The table below summarises the change in volume per atom and distance to the site's neighbours of 6 point defects in crystals that contain platinum. All values were obtained from PET-MAD-S 1.6+D3(BJ) calculations performed in UPET.

| crystal | crystal structure | defect | change in volume (%) | mean distance to neighbours (Å) |
|---|---|---|---|---|
| PtSnSe2S2 | Pm | P-doped, cell of 24 atoms | −1.532 | 2.4391 |
| Hf2PtSnS8 | P2/m | 6.25% As | −1.516 | 2.6634 |
| PtSnS4 | P2/m | 25% As, −2.25% biaxial strain in the (001) plane | 3.631 | 2.6662 |
| YScPt2Bi2 | P-4m2 | Sb-doped, cell of 24 atoms | −0.669 | 2.7231 |
| Pt3Se4S2 | C2/m | Bi-doped, cell of 27 atoms | 1.263 | 2.7268 |
| ThPtSn | half-Heusler | Hf-doped, cell of 24 atoms | −2.271 | 2.7438 |

Within this set, the change in volume per atom shows no evident dependence on the distance to the site's neighbours. For Hf2PtSnS8 with 6.25% As and PtSnS4 with 25% As, the distance to the site's neighbours differs only slightly (2.6634 Å versus 2.6662 Å), while the change in volume per atom differs clearly (−1.516 % versus 3.631 %). The change in volume per atom is largest for PtSnS4 with 25% As, at 3.631 %, and smallest for Hf-doped ThPtSn, at −2.271 %.